## Table of calculated mean nearest-neighbour distance, surface energy and density of states near the Fermi level: films with (11-20) faces that contain arsenic

Calculations with PBE in VASP 6.6.1 were carried out for 10 films with (11-20) faces that contain arsenic. The resulting mean nearest-neighbour distance, surface energy and density of states near the Fermi level are summarized in the table.

```
crystal            crystal structure   film  mean nearest-neighbour distance (Å)  surface energy (J/m²)  DOS within 0.2 eV of the Fermi level (states/eV per atom)
B4AsPN2(11-20)                  P3m1  4.4 Å                                1.610                 -0.021                                                       0.11
ZnPtAs2(11-20)                   R3m  8.2 Å                                2.452                  0.197                                                       0.34
AlInSbAs(11-20)                  R3m  5.9 Å                                2.687                  0.392                                                       0.35
NaSn2As2(11-20)                 R-3m  4.1 Å                                2.665                  0.464                                                       0.47
CoNiAs2(11-20)                 P-3m1  3.6 Å                                2.320                  0.543                                                       0.50
Sr2Ag2PbAs(11-20)              P-6m2  9.4 Å                                2.867                  0.608                                                       0.68
Cr2SbAs(11-20)                 P-6m2  3.8 Å                                2.533                  0.645                                                       0.47
PtAs2(11-20)               CdI2 type  7.2 Å                                2.469                  0.746                                                       0.54
NaCuAs(11-20)               P6_3/mmc  6.1 Å                                2.538                  0.765                                                       1.21
Ta2AsP(11-20)                  P-6m2  8.4 Å                                2.523                  2.201                                                       0.46
```

Values of the density of states near the Fermi level range from 0.11 states/eV per atom for B4AsPN2(11-20) to 1.21 states/eV per atom for NaCuAs(11-20). A broad positive relation between surface energy and density of states near the Fermi level is seen: the crystals with a higher surface energy mostly show a higher density of states near the Fermi level. One deviation is seen for Ta2AsP(11-20) compared with Sr2Ag2PbAs(11-20): the surface energy is higher for Ta2AsP(11-20) (2.201 J/m²) than for Sr2Ag2PbAs(11-20) (0.608 J/m²), whereas the density of states near the Fermi level of Ta2AsP(11-20) (0.46 states/eV per atom) is lower than that of Sr2Ag2PbAs(11-20) (0.68 states/eV per atom).